### Calculated formation energy, volume per atom, minimum optical phonon frequency and maximum zone-centre phonon frequency without LO shift for crystals that contain tin

What follows is a table of 8 crystals that contain tin, each given with its formation energy, volume per atom, minimum optical phonon frequency and maximum zone-centre phonon frequency without LO shift. None of these figures was measured: they come from calculations with MACE-MPA-0, carried out in MACE 0.3.16.

```json
[
  {"crystal": "FeCo2SnC (P4/mmm)", "formation energy (eV/atom)": -0.01, "volume per atom (Å³)": 11.23, "min. optical phonon at Γ (cm⁻¹)": 129.6, "max. phonon at Γ, no LO shift (cm⁻¹)": 539.21},
  {"crystal": "NiCu5Sn2 (Pmm2)", "formation energy (eV/atom)": -0.03, "volume per atom (Å³)": 14.11, "min. optical phonon at Γ (cm⁻¹)": 85.6, "max. phonon at Γ, no LO shift (cm⁻¹)": 202.10},
  {"crystal": "Ag2Pd7Sn3 (P3m1)", "formation energy (eV/atom)": -0.38, "volume per atom (Å³)": 17.12, "min. optical phonon at Γ (cm⁻¹)": 31.3, "max. phonon at Γ, no LO shift (cm⁻¹)": 160.86},
  {"crystal": "VMoSn2S8 (C2/m)", "formation energy (eV/atom)": -0.50, "volume per atom (Å³)": 21.86, "min. optical phonon at Γ (cm⁻¹)": -118.4, "max. phonon at Γ, no LO shift (cm⁻¹)": 306.93},
  {"crystal": "Sr6GeSnO2 (Imm2)", "formation energy (eV/atom)": -1.52, "volume per atom (Å³)": 26.64, "min. optical phonon at Γ (cm⁻¹)": 18.8, "max. phonon at Γ, no LO shift (cm⁻¹)": 294.59},
  {"crystal": "NaLaSn2O6 (I-42m)", "formation energy (eV/atom)": -2.25, "volume per atom (Å³)": 13.27, "min. optical phonon at Γ (cm⁻¹)": -138.4, "max. phonon at Γ, no LO shift (cm⁻¹)": 717.01},
  {"crystal": "Ca2TiSnO6 (R3m)", "formation energy (eV/atom)": -2.74, "volume per atom (Å³)": 12.74, "min. optical phonon at Γ (cm⁻¹)": -212.4, "max. phonon at Γ, no LO shift (cm⁻¹)": 806.91},
  {"crystal": "BaZr2SnO6 (Amm2)", "formation energy (eV/atom)": -2.96, "volume per atom (Å³)": 15.32, "min. optical phonon at Γ (cm⁻¹)": -86.7, "max. phonon at Γ, no LO shift (cm⁻¹)": 693.28}
]
```

The formation energy ranges from -2.96 eV/atom for BaZr2SnO6 to -0.01 eV/atom for FeCo2SnC. Read row by row, the table suggests that the minimum optical phonon frequency mostly follows the formation energy upward. One departure from the rule concerns NaLaSn2O6 and BaZr2SnO6. Although NaLaSn2O6 has the higher formation energy (-2.25 eV/atom, compared with -2.96 eV/atom), its minimum optical phonon frequency of -138.4 cm⁻¹ is lower than the -86.7 cm⁻¹ of BaZr2SnO6. Those 4 crystals that contain oxygen average -2.37 eV/atom in formation energy, while the remaining ones average -0.23 eV/atom.

A negative entry among the phonon frequencies above should be read as an imaginary frequency. Such a frequency shows that the crystal is not stable in the arrangement considered here.